We calculate the formation energy, density, volume per atom and minimum direct gap of 8 crystals that contain scandium. We use PBEsol and run the calculations in Quantum ESPRESSO 7.5. The table below shows the results.

| crystal | structure | formation energy (eV/atom) | density (g/cm³) | volume per atom (Å³) | minimum direct gap (eV) |
|---|---|---|---|---|---|
| ScBiN2 | C2/m | -0.60 | 8.4 | 13.867 | 0.80 |
| ScGaInN3 | I4mm | -0.65 | 6.7 | 11.194 | 1.07 |
| Sc3AlIn2N6 | Cm | -1.14 | 5.9 | 11.196 | 1.45 |
| ScIn3O6 | P-3m1 | -2.06 | 6.2 | 13.040 | 1.38 |
| ScAgO2 | I4_1/amd | -2.11 | 6.3 | 12.212 | 1.98 |
| ScCuW2O8 | P2 | -2.27 | 7.4 | 11.263 | 1.01 |
| Sc2Sn2O7 | C2/m | -2.45 | 4.6 | 14.343 | 2.95 |
| La2ScGaO6 | P4/mmm | -3.08 | 6.6 | 12.308 | 2.84 |

Sc2Sn2O7 shows the lowest density, 4.6 g/cm³. ScBiN2 shows the highest, 8.4 g/cm³. As a rule, a higher density comes with a smaller minimum direct gap. The rule is a tendency, not a law. Sc3AlIn2N6 has a density of 5.9 g/cm³ and a minimum direct gap of 1.45 eV. La2ScGaO6 has a higher density, 6.6 g/cm³. Its minimum direct gap, 2.84 eV, is nonetheless larger. This pair goes against the trend.